# Density and volume per atom in a set of elemental crystals

I used VASP with BLYP+D4 to calculate the density and volume per atom of 10 elemental crystals, and the table lists the results.

\begin{tabular}{lrr}
\hline
crystal & density (g/cm³) & volume per atom (Å³) \\
\hline
Sr (I4\_1/amd) & 2.8 & 52.1 \\
Gd (hcp) & 8.1 & 32.4 \\
Br (Cmce) & 4.3 & 30.8 \\
Hf (Immm) & 13.2 & 22.5 \\
Ge (Cmmm) & 6.1 & 19.7 \\
Ga (C2/c) & 6.3 & 18.3 \\
Au (fcc) & 18.2 & 18.0 \\
Pd (bcc) & 11.4 & 15.6 \\
Re (P6\_3/mmc) & 20.6 & 15.0 \\
Ni (hcp) & 9.1 & 10.7 \\
\hline
\end{tabular}

At 52.1 Å³, the volume per atom of Sr is the largest in the set. The smallest volume per atom belongs to Ni, with 10.7 Å³. Where one crystal has a larger volume per atom than another, its density is in most cases lower. The tendency does not hold for Au and Ni. The volume per atom is 18.0 Å³ for Au and 10.7 Å³ for Ni, so it is larger for Au, whereas the density of Au (18.2 g/cm³) is higher than that of Ni (9.1 g/cm³). The higher density of Au despite its larger volume per atom follows from the heavier atoms of Au: their mean mass is 197.0 u, while that of Ni is 58.7 u. A similar volume per atom need not mean a similar density. Ga and Au have volumes per atom of 18.3 Å³ and 18.0 Å³, but densities of 6.3 g/cm³ and 18.2 g/cm³.